Results for crystals of space group F-43m: heat capacity at 300 K, entropy at 298 K and maximum zone-centre phonon frequency without LO shift

Calculations with PET-OMAD-S in UPET gave the heat capacity at 300 K, entropy at 298 K and maximum zone-centre phonon frequency without LO shift of the 11 crystals of space group F-43m listed here.

| crystal | isobaric heat capacity at 300 K (J/(K·mol of atoms)) | entropy at 298 K (J/(K·mol of atoms)) | max. phonon at Γ, no LO shift (cm⁻¹) |
|---|---|---|---|
| TaRuW2 | 24.2 | 35.3 | 201 |
| TaNbRuW | 23.9 | 33.3 | 246 |
| LiZnPtSn | 24.0 | 36.5 | 333 |
| LiMgPtSn | 23.5 | 32.9 | 340 |
| Li2InPd | 23.1 | 31.4 | 378 |
| Li2CuSn | 23.0 | 29.7 | 381 |
| Li2GaAu | 23.0 | 30.8 | 399 |
| WTeS | 23.0 | 33.1 | 414 |
| Li2GaPd | 22.5 | 28.2 | 419 |
| Li2GaRh | 22.0 | 25.9 | 431 |
| Li2AlPd | 22.0 | 24.9 | 432 |

At 432 cm⁻¹, Li2AlPd showed the highest maximum zone-centre phonon frequency without LO shift of the table. TaRuW2 showed the lowest maximum zone-centre phonon frequency without LO shift, at 201 cm⁻¹. Crystals with a higher maximum zone-centre phonon frequency without LO shift mostly had a lower heat capacity at 300 K. LiZnPtSn was an exception when compared with TaNbRuW. Its maximum zone-centre phonon frequency without LO shift was higher, 333 cm⁻¹ against 246 cm⁻¹, and yet its heat capacity at 300 K was higher, 24.0 J/(K·mol of atoms) against 23.9 J/(K·mol of atoms). It was not shown by calculations of this kind that all of these crystals can be made, and some exist only on paper.